Below you'll find the volume per atom and band gap of 10 crystals that contain antimony. Everything was calculated in the unnamed code at the r2SCAN level. The mean atomic mass follows directly from the chemical formula, so no calculation was needed for it.

<table>
<tr><th>crystal</th><th>structure</th><th>volume per atom (Å³)</th><th>band gap (eV)</th><th>mean atomic mass (u)</th></tr>
<tr><td>LuSbO4</td><td>I4_1/a</td><td>12.09</td><td>3.0</td><td>60.1</td></tr>
<tr><td>Sr2NbSbO6</td><td>P4/mmm</td><td>14.18</td><td>0.0</td><td>48.6</td></tr>
<tr><td>PbSbO3</td><td>cubic perovskite</td><td>14.55</td><td>0.0</td><td>75.4</td></tr>
<tr><td>Zn3Sb2P4</td><td>P-43m</td><td>23.59</td><td>0.0</td><td>62.6</td></tr>
<tr><td>In2BSb3</td><td>P-3m1</td><td>24.18</td><td>0.0</td><td>101.0</td></tr>
<tr><td>CaOs4Sb12</td><td>Im-3</td><td>24.20</td><td>0.0</td><td>133.1</td></tr>
<tr><td>AlGaSbP</td><td>R3m</td><td>24.72</td><td>0.0</td><td>62.4</td></tr>
<tr><td>LaPtSb</td><td>half-Heusler</td><td>26.66</td><td>0.3</td><td>151.9</td></tr>
<tr><td>SnSb</td><td>Pmma</td><td>28.42</td><td>0.0</td><td>120.2</td></tr>
<tr><td>GaInSbAs</td><td>Pmm2</td><td>28.69</td><td>0.0</td><td>95.3</td></tr>
</table>

The largest volume per atom in the table belongs to GaInSbAs, at 28.69 Å³, and the smallest to LuSbO4, at 12.09 Å³. There's a general trend here: the higher the mean atomic mass, the larger the volume per atom, more or less. CaOs4Sb12 and GaInSbAs don't follow the trend. The mean atomic mass of CaOs4Sb12 is 133.1 u, that of GaInSbAs 95.3 u, yet CaOs4Sb12 has the smaller volume per atom: 24.20 Å³ against 28.69 Å³. If you split off the 3 crystals that contain oxygen, their average volume per atom is 13.61 Å³, compared with 25.78 Å³ for the others.